### Table of Young's modulus, formation energy, Poisson's ratio and bulk modulus for crystals that contain mercury

The following values of Young's modulus, formation energy, Poisson's ratio and bulk modulus were obtained from SevenNet-l3i5 calculations in SevenNet for 9 crystals that contain mercury.

| crystal | structure | Young's modulus (GPa) | formation energy (eV/atom) | Poisson's ratio | bulk modulus (GPa) |
|---|---|---|---|---|---|
| HgSiO3 | R32 | 57.5 | -1.37 | 0.4430 | 168 |
| Hg4TeSeS2 | Cm | 27.0 | -0.14 | 0.3864 | 40 |
| Ca2MgCd2HgO6 | Cm | 65.1 | -1.75 | 0.3797 | 90 |
| Hg3TeSe2 | Imm2 | 32.4 | -0.19 | 0.3645 | 40 |
| Cd3HgTe2S2 | Cm | 32.8 | -0.41 | 0.3624 | 40 |
| Li12AgHg3 | Pm-3m | 18.8 | -0.25 | 0.3523 | 21 |
| Cu2HgSnTe4 | Aem2 | 37.6 | -0.16 | 0.3487 | 41 |
| GaHgSbSe | R3m | 39.9 | -0.24 | 0.3030 | 34 |
| AlInHgTe2Se2 | C2 | 34.1 | -0.46 | 0.2752 | 25 |

Crystals with a higher Poisson's ratio tend to have a higher bulk modulus as well. One exception concerns Hg4TeSeS2 and Cu2HgSnTe4. The Poisson's ratio is higher for Hg4TeSeS2 (0.3864) than for Cu2HgSnTe4 (0.3487), while the bulk modulus of Hg4TeSeS2, at 40 GPa, is lower than that of Cu2HgSnTe4, at 41 GPa. The 4 crystals that contain selenium have a mean Poisson's ratio of 0.3323, while the others have a mean of 0.3772. The Poisson's ratio is highest for HgSiO3, at 0.4430, and lowest for AlInHgTe2Se2, at 0.2752.